Results for crystals that contain aluminium: Poisson's ratio, volume per atom and bulk modulus

We have now completed MACE-MPA-0 calculations in MACE for 12 crystals that contain aluminium, and the table below gives the resulting Poisson's ratio, volume per atom and bulk modulus for each of them.

| crystal | structure | Poisson's ratio | volume per atom (Å³) | bulk modulus (GPa) |
|---|---|---|---|---|
| ZnAl6In3 | P1 | 0.4131 | 20.36 | 47 |
| VAlCo2 | P4/mmm | 0.3792 | 11.87 | 182 |
| AlSb | NiAs type | 0.3556 | 23.68 | 51 |
| LiAlAg2 | P4/mmm | 0.3334 | 16.09 | 63 |
| Al7CoCu4Ir4 | Cmm2 | 0.3303 | 13.47 | 180 |
| LuSc2AlO6 | P-6m2 | 0.3207 | 12.16 | 160 |
| AlNiRuMo | P4mm | 0.3003 | 13.52 | 194 |
| Al8Co4Ni2PtRh | I4/mmm | 0.2995 | 12.28 | 188 |
| MgZnAl2Ga2O8 | Imm2 | 0.2942 | 10.26 | 175 |
| NbAlN2 | R-3m | 0.2579 | 9.74 | 264 |
| NbAl5Ni2 | I4/mmm | 0.2428 | 13.84 | 150 |
| Al2Fe | I4/mmm | 0.2190 | 12.43 | 141 |

As the volume per atom becomes larger, the bulk modulus generally becomes lower, though a few crystals may depart from this pattern. The comparison between AlNiRuMo and LuSc2AlO6 runs the other way. Although the volume per atom of AlNiRuMo is larger, at 13.52 Å³ against 12.16 Å³, its bulk modulus is higher, at 194 GPa against 160 GPa. A further exception appears in the comparison of Al8Co4Ni2PtRh with MgZnAl2Ga2O8, where the larger volume per atom belongs to Al8Co4Ni2PtRh (12.28 Å³ as opposed to 10.26 Å³) even though the bulk modulus of Al8Co4Ni2PtRh, 188 GPa, is higher than that of MgZnAl2Ga2O8, 175 GPa. The highest bulk modulus in the table belongs to NbAlN2 (264 GPa), and the lowest to ZnAl6In3 (47 GPa).